Formation energy, volume per atom and density across crystals that contain tin

Using ABINIT 10.8.3 with PBEsol, we obtained the formation energy, volume per atom and density of 13 crystals that contain tin, listed in the table below. Unlike the other columns, the mean atomic mass comes from the formula and not from the calculations.

```
crystal             structure  mean atomic mass (u)  formation energy (eV/atom)  volume per atom (Å³)  density (g/cm³)
Ba2TiSnO6              P4/mmm                  53.7                       -2.73                13.329            6.693
CaMoSnO6                 P312                  39.0                       -2.14                13.252            4.883
HfTi3Ni4Sn4             P-43m                  86.0                       -0.60                17.306            8.250
TiSnPb2O6                I4mm                  67.7                       -1.90                12.935            8.691
SiGeSn2O8                Imm2                  38.8                       -1.89                10.433            6.182
SnO2                 fluorite                  50.2                       -1.49                10.920            7.639
SrMoSnO6                 P312                  44.3                       -2.15                14.363            5.116
Ge3Sn3N8                 R-3m                  49.0                        0.05                11.612            7.008
Sn3TeSe2                P-3m1                 106.9                       -0.39                27.839            6.379
Au2PdSn                 P-6m2                 154.8                        0.00                20.280           12.672
GeSnSe2                    Cm                  87.3                       -0.34                23.984            6.046
SnN3                     R-3m                  40.2                        0.70                10.985            6.074
SnPbO3       cubic perovskite                  74.8                       -1.39                13.582            9.142
```

- No crystal in the table exceeds the volume per atom of Sn3TeSe2, and none falls below that of SiGeSn2O8.
- In most pairs of crystals, the one with the larger volume per atom also has the higher mean atomic mass.
- CaMoSnO6 and SnO2 go against this tendency. CaMoSnO6 has the larger volume per atom (13.252 Å³ against 10.920 Å³), yet its mean atomic mass, 39.0 u, is lower than that of SnO2, 50.2 u.
- Another exception appears for SrMoSnO6 and TiSnPb2O6. The volume per atom of SrMoSnO6 is larger (14.363 Å³ against 12.935 Å³), while its mean atomic mass of 44.3 u is lower than the 67.7 u of TiSnPb2O6.
- The mean volume per atom is 12.688 Å³ for the 7 crystals that contain oxygen and 18.668 Å³ for the remaining ones.